### Mean nearest-neighbour distance and formation energy of crystals that contain indium

I ran PBE+D3 calculations in CP2K for 13 crystals that contain indium, and the table collects their mean nearest-neighbour distance and formation energy. I took the mean atomic mass straight from the formula, not from the calculations.

```
crystal         structure  mean nearest-neighbour distance (Å)  formation energy (eV/atom)  mean atomic mass (u)
GaIn2P3              P3m1                                 2.47                      -0.322                 65.38
AlGaInAs3            P3m1                                 2.51                      -0.321                 72.72
MgIn2N2              R-3m                                 2.26                      -0.232                 56.39
InAs                 Cmcm                                 2.72                      -0.087                 94.87
In2SbAs               R3m                                 2.72                      -0.171                106.58
In2SbP              P-4m2                                 2.67                      -0.152                 95.59
AlIn3SbAs3            R3m                                 2.59                      -0.244                 89.75
GaIn3Sb4            P-43m                                 2.77                      -0.133                112.65
In3As2P              P3m1                                 2.62                      -0.243                 87.55
KInCu2O4             Amm2                                 2.00                      -0.824                 43.13
AlInO3                R3c                                 1.95                      -2.261                 37.96
Al3In5Sb4As2P2         Cm                                 2.57                      -0.210                 84.62
GaIn4Sb3As2            Cm                                 2.66                      -0.181                104.41
```

Sorting by mean atomic mass puts the crystals roughly, but not exactly, in order of rising mean nearest-neighbour distance. One case against the trend: for GaIn4Sb3As2 the mean atomic mass is 104.41 u and the mean nearest-neighbour distance is 2.66 Å, for InAs the mean atomic mass is 94.87 u and the mean nearest-neighbour distance is 2.72 Å. The higher mean atomic mass here comes with the smaller mean nearest-neighbour distance. Mean nearest-neighbour distance ranges from 1.95 Å for AlInO3 up to 2.77 Å for GaIn3Sb4.